The density and minimum direct gap of crystals that contain iodine

For this part of the work we calculated the density and minimum direct gap of 18 crystals that contain iodine, using LDA as implemented in SIESTA, and the results are collected in the table below.

| crystal | structure | density (g/cm³) | minimum direct gap (eV) |
|---|---|---|---|
| Sn2IF3 | Cmcm | 5.61 | 2.337 |
| Ca4AsI5 | I4/mmm | 3.91 | 1.869 |
| Mg2AsI | R3m | 3.41 | 0.758 |
| MgZnAsI | P3m1 | 4.34 | 0.481 |
| ZrIN | Pmmn | 5.58 | 1.041 |
| Cu2AuI3 | P3m1 | 7.19 | 0.647 |
| Cs2ZrI5Br | I4mm | 5.32 | 1.362 |
| InI | Cmcm | 5.96 | 0.916 |
| ZnHgI4 | P-4m2 | 5.96 | 1.606 |
| CuI | zinc blende | 6.09 | 1.607 |
| MgIBr | P3m1 | 4.48 | 3.286 |
| Ca4PI5 | I4/mmm | 3.76 | 1.869 |
| Rb2SrSnIBr5 | Pmmm | 3.84 | 0.970 |
| Cu3AgI4 | P-43m | 6.07 | 1.415 |
| CuI | P4/nmm | 6.47 | 1.746 |
| Ca4BiI5 | I4/mmm | 4.32 | 1.633 |
| SrI2 | fluorite | 4.77 | 2.859 |
| CaI2 | Pnnm | 4.30 | 3.094 |

The highest density in the table belongs to Cu2AuI3 (7.19 g/cm³), and the lowest to Mg2AsI (3.41 g/cm³). Within this set, the minimum direct gap does not follow the density in any recognisable way. On average, the density is 6.46 g/cm³ among the 4 crystals that contain copper, compared with 4.68 g/cm³ among the rest of the table.